Below you will find 15 crystals that contain indium. Their density, mean nearest-neighbour distance and band gap were calculated with HSE06, and the unnamed code was the program used. Unlike the other columns, the mean atomic mass comes from the formula alone, not from the calculations.

```
crystal           structure  density (g/cm³)  mean atomic mass (u)  mean nearest-neighbour distance (Å)  band gap (eV)
Li2InBS4                I-4              3.0                 33.47                                2.131            4.1
GaInO3             P6_3/mmc              6.7                 46.51                                1.987            3.3
Al2In2P3N              Pmm2              4.1                 48.82                                2.208            0.8
Al5InAs6               C222              4.1                 58.27                                2.475            2.1
AlIn3P3N               P3m1              4.6                 59.80                                2.343            0.0
GaIn4N5                R-3m              8.4                 59.90                                2.267            1.3
In2CuAgS4               I-4              4.8                 66.16                                2.413            1.3
InP               rock salt              5.9                 72.90                                2.742            0.0
HfInN2               P4/mmm             10.8                 80.33                                2.295            0.0
In4Cu4Te3SeS4            P1              5.4                 81.47                                2.431            0.2
Zn3In3As2PTe3            Cm              5.4                 92.02                                2.516            1.0
Ga7InSb8              F-43m              5.5                 98.56                                2.670            0.6
NbIn                   R-3m              8.3                103.86                                2.936            0.0
In3Rh2                P-3m1              9.6                110.06                                2.722            0.0
In2Ag          antifluorite              7.6                112.50                                2.884            0.0
```

Next, compare mean nearest-neighbour distance and mean atomic mass. In this table, a larger mean nearest-neighbour distance usually goes along with a higher mean atomic mass. Looking closely, Al5InAs6 and HfInN2 do not fit the pattern. The mean nearest-neighbour distance is 2.475 Å for Al5InAs6 and 2.295 Å for HfInN2, while the mean atomic mass is 58.27 u for Al5InAs6 and 80.33 u for HfInN2, so the mean atomic mass of Al5InAs6 is lower. Whether all of these crystals can be made is not something these calculations show. Some of them exist only on paper.